We report the band gaps of 11 crystals of space group I-42m that contain sulfur, calculated at the PBEsol level with GPAW. The mean atomic mass comes from the formula alone and needs no calculation.

| crystal | band gap (eV) | mean atomic mass (u) |
|---|---|---|
| Cd4Te2SeS | 0.4 | 102.0 |
| ZnAu2GeS4 | 0.0 | 82.5 |
| CoCu2SiS4 | 0.0 | 42.8 |
| NbCu3S4 | 0.3 | 51.5 |
| HfCdCu2S4 | 1.2 | 68.3 |
| Mg2AlAgS4 | 2.3 | 39.0 |
| TlAg2PS4 | 1.3 | 72.4 |
| Zn2SeS | 1.6 | 60.4 |
| CoCu2GeS4 | 0.0 | 48.4 |
| AlGaAg2S4 | 1.0 | 55.1 |
| MnCu2SnS4 | 0.0 | 53.6 |

The band gap does not follow the mean atomic mass in any obvious way here. On average, the band gap is 1.5 eV for the 3 crystals that contain silver and 0.4 eV for the others.